This table gives volume per atom and density for 8 crystals of space group Pm-3n. Calculations done in Quantum ESPRESSO at the AM05 level.

```
crystal	volume per atom (Å³)	density (g/cm³)
V3Si	12.53	5.99
V3Ge	12.96	7.22
AlCu3	12.10	7.47
AlMo3	14.84	8.81
V3Pb	15.16	9.86
AlRu3	13.66	10.03
Ta3Sb	17.97	15.36
Ta3Au	17.32	17.74
```

The volume per atom of Ta3Sb is the largest here, 17.97 Å³. That of AlCu3 is the smallest, 12.10 Å³. Where the density is higher, the volume per atom is mostly larger as well.

AlCu3 is an exception with respect to V3Si. Its density is higher (7.47 g/cm³ against 5.99 g/cm³), but its volume per atom is smaller (12.10 Å³ against 12.53 Å³). To get density, divide the mean atomic mass (u) by the volume per atom (Å³). Then multiply by 1.6605. The result is in g/cm³.